### Crystals of space group R3: minimum direct gaps

Below are minimum direct gaps for 7 crystals of space group R3. They come from calculations with vdW-DF-cx, carried out in SIESTA. Structural relaxation was done beforehand with LDA. The mean atomic mass is not a calculated result. It follows directly from the formula.

```
crystal     mean atomic mass (u)  minimum direct gap (eV)
ScAl5N6                    21.99                      4.2
Al5GaN6                    24.06                      4.0
YAl5N6                     25.65                      3.6
Al5InN6                    27.81                      3.2
NaLiTaNbO6                 39.98                      3.2
KLiTaNbO6                  41.59                      2.7
LiTaNbAgO6                 48.47                      2.0
```

Of all entries, ScAl5N6 shows the largest minimum direct gap (4.2 eV) and LiTaNbAgO6 the smallest (2.0 eV). On the whole, the minimum direct gap falls as the mean atomic mass rises: where the mean atomic mass is higher, the minimum direct gap is mostly smaller. Among the 3 crystals that contain niobium, the mean minimum direct gap is 2.6 eV, compared with 3.8 eV for the remaining ones. These results say nothing about whether every one of these crystals can actually be made, and some are known only from calculations.